## Crystals that contain tin: calculated mean nearest-neighbour distance and density

For 17 crystals that contain tin, the table gives the mean nearest-neighbour distance and density as we calculate them with optB88-vdW, using CP2K. We add the mean atomic mass from the formula. It is not a result of the calculations.

\begin{tabular}{lrrrr}
\hline
crystal & structure & mean atomic mass (u) & mean nearest-neighbour distance (Å) & density (g/cm³) \\
\hline
Si4SnC5 & Cm & 29 & 1.91 & 4.200 \\
Si2SnO6 & C222 & 30 & 1.66 & 3.088 \\
Si4Ge2SnC3 & Cm & 41 & 2.03 & 4.366 \\
Sr2TiSnO6 & I4/m & 44 & 2.12 & 5.598 \\
SiGe3SnPbN8 & Pm & 49 & 1.87 & 5.873 \\
SnO2 & Pbcn & 50 & 2.07 & 6.704 \\
MoSnS4 & Cm & 57 & 2.46 & 4.421 \\
SnGeSiC & Pmm2 & 58 & 2.14 & 5.001 \\
BaSnO3 & cubic perovskite & 61 & 2.28 & 6.788 \\
HfSn3O6 & P4/mmm & 63 & 2.23 & 7.438 \\
HfSnS4 & P2/m & 71 & 2.57 & 5.100 \\
SnS & Pnma & 75 & 2.69 & 4.693 \\
NbSnSe3S & P3m1 & 80 & 2.68 & 5.596 \\
SiSn3 & R3m & 96 & 2.71 & 4.857 \\
Cs2SnI6 & Fm-3m & 127 & 3.22 & 4.655 \\
SnPbTe2 & P4/mmm & 145 & 3.28 & 6.813 \\
Tl2SnPbI6 & P4/m & 150 & 3.29 & 5.325 \\
\hline
\end{tabular}

The mean nearest-neighbour distance ranges from 1.66 Å for Si2SnO6 to 3.29 Å for Tl2SnPbI6. We see mean atomic mass and mean nearest-neighbour distance move together in most rows: a crystal with a higher mean atomic mass usually has a larger mean nearest-neighbour distance. SiGe3SnPbN8 and Si4Ge2SnC3 go against this tendency. The mean atomic mass of SiGe3SnPbN8 is higher (49 u against 41 u), yet its mean nearest-neighbour distance is smaller (1.87 Å against 2.03 Å).